Calculated band gap, electron affinity and ionisation energy of films that contain tellurium

The table lists the band gap, electron affinity and ionisation energy of 8 films that contain tellurium. All values were calculated with PBEsol+D3 in GPAW 26.7.0. A separate relaxation with r2SCAN gave the crystal structures used here.

```
crystal            crystal structure    film  band gap (eV)  electron affinity (eV)  ionisation energy (eV)
Cs2TeCl6(111)                  Fm-3m  18.1 Å          2.666                   3.424                   6.090
MgTe(10-10)                 wurtzite   4.0 Å          2.911                   2.961                   5.872
MgCd2Te2Se(11-20)               P3m1   4.5 Å          2.480                   3.225                   5.705
ZnHgTeS(11-20)                  P3m1   8.6 Å          1.209                   4.369                   5.578
BeCd4Te3Se2(010)                  Cm   8.7 Å          1.616                   3.933                   5.549
ZnHgTeSe(11-20)                  R3m   6.4 Å          1.208                   4.076                   5.284
Mg5Te3Se2(100)                  C2/m   9.2 Å          1.563                   3.662                   5.225
HgZnTe2(11-20)                   R3m  11.1 Å          0.893                   4.181                   5.074
```

In most cases, a larger band gap comes with a smaller electron affinity. An exception is Cs2TeCl6(111). Its band gap of 2.666 eV is larger than the 2.480 eV of MgCd2Te2Se(11-20). Its electron affinity of 3.424 eV is larger than the 3.225 eV of MgCd2Te2Se(11-20). Among these crystals, 3 contain zinc. Their mean band gap is 1.103 eV. For the rest it is 2.247 eV. The band gap is largest for MgTe(10-10), at 2.911 eV. It is smallest for HgZnTe2(11-20), at 0.893 eV.